**Computed band gap, lattice parameter a and density for a set of crystals of space group P-4m2 that contain selenium**

Calculations with SCAN in VASP yielded the band gap, lattice parameter a and density of 9 crystals of space group P-4m2 that contain selenium, which are listed below. The mean atomic mass listed in the table follows from the composition and requires no calculation.

| crystal | band gap (eV) | a (Å) | mean atomic mass (u) | density (g/cm³) |
|---|---|---|---|---|
| Be2SeS | 3.0 | 3.5426 | 32 | 3.4 |
| Mg2TeSe | 2.5 | 4.3800 | 64 | 3.6 |
| Be2TeSe | 2.2 | 3.8244 | 56 | 4.7 |
| Zn2SeS | 2.1 | 3.8912 | 60 | 4.8 |
| Cd2SeS | 1.2 | 4.2319 | 84 | 5.2 |
| Cd2TeSe | 0.8 | 4.4911 | 108 | 5.7 |
| InCuSe2 | 0.0 | 4.1067 | 84 | 5.7 |
| HgCdSe2 | 0.0 | 4.3379 | 118 | 6.8 |
| ZrHfSe4 | 0.6 | 4.5956 | 98 | 6.8 |

For most of the crystals, a larger lattice parameter a goes together with a higher mean atomic mass. An exception is ZrHfSe4: its lattice parameter a (4.5956 Å) is larger than that of HgCdSe2 (4.3379 Å), yet its mean atomic mass (98 u) is lower than that of HgCdSe2 (118 u). The lattice parameter a is largest for ZrHfSe4 (4.5956 Å) and smallest for Be2SeS (3.5426 Å). A similar lattice parameter a does not imply a similar mean atomic mass, as Mg2TeSe (4.3800 Å, 64 u) and HgCdSe2 (4.3379 Å, 118 u) show. The mean lattice parameter a is 3.8886 Å for the 3 crystals that contain sulfur and 4.2893 Å for the rest of the set.